Density of states near the Fermi level and formation energy for crystals that contain silicon

This data set lists the density of states near the Fermi level and formation energy of 16 crystals that contain silicon. All values were calculated with PBE in the unnamed plane-wave code.

| crystal | structure | DOS within 0.2 eV of the Fermi level (states/eV per atom) | formation energy (eV/atom) |
|---|---|---|---|
| TaNbWSi6 | P2 | 0.30 | -0.4373 |
| SiSn2Pb5 | R3m | 0.27 | 0.2655 |
| LaCdNiSi | Cmmm | 0.72 | -0.4956 |
| Si3Ge2PbC2 | P3m1 | 0.18 | 0.2169 |
| PtRu3Si3Ge | Pm | 0.50 | -0.5305 |
| Pt4SiGe5 | Imm2 | 0.49 | -0.0087 |
| Co3PtSi3Ge | R3 | 0.46 | -0.4023 |
| PdPtRu2Si2 | P-6m2 | 0.66 | -0.3101 |
| Pd2Pt2SiGe | P-6m2 | 0.60 | -0.3245 |
| LaNi2SiPb | I4mm | 0.80 | -0.4760 |
| Ba3Al2Si2 | Immm | 0.49 | -0.3847 |
| TiSiGe | C2/c | 0.37 | -0.4672 |
| TiPdRu2Si2 | P-6m2 | 0.96 | -0.2558 |
| NiSi | rock salt | 0.59 | 0.0191 |
| FeSi | P6/mmm | 0.69 | -0.3135 |
| Co4SiGe | P-6m2 | 1.01 | -0.2100 |

Co4SiGe has the highest density of states near the Fermi level of all entries, at 1.01 states/eV per atom. At the other end is Si3Ge2PbC2, with 0.18 states/eV per atom. Across these entries, formation energy does not follow density of states near the Fermi level in any obvious way. For Pd2Pt2SiGe and NiSi, the density of states near the Fermi level is much the same, 0.60 states/eV per atom as against 0.59 states/eV per atom. The formation energy is not: -0.3245 eV/atom for Pd2Pt2SiGe and 0.0191 eV/atom for NiSi. Please bear in mind that some of these crystals exist only on paper, and calculations like these do not show which can be made.